### Table of basal-plane Drude plasma energy, volume per atom and basal-plane product of resistivity and mean free path: crystals of space group P6/mmm

For this table we calculated the basal-plane Drude plasma energy, volume per atom and basal-plane product of resistivity and mean free path of 8 crystals of space group P6/mmm, using PBEsol as implemented in VASP.

```
crystal	basal-plane Drude plasma energy (eV)	volume per atom (Å³)	basal-plane product of resistivity and mean free path (×10⁻¹⁶ Ω m²)
LaIr3B2	3.5	13.7	22.744
ZrBe5	3.4	10.2	20.174
LiHg2	6.7	20.7	12.755
VAl2	3.7	14.4	12.090
TlBi2	7.3	30.6	11.546
MgCu2	8.7	14.0	7.261
ScP2	8.5	16.2	6.342
VP2	8.8	12.6	4.797
```

Among the crystals in the table, TlBi2 has the largest volume per atom at 30.6 Å³, and ZrBe5 has the smallest at 10.2 Å³. In this table, volume per atom and basal-plane Drude plasma energy do not appear to be related in any clear way.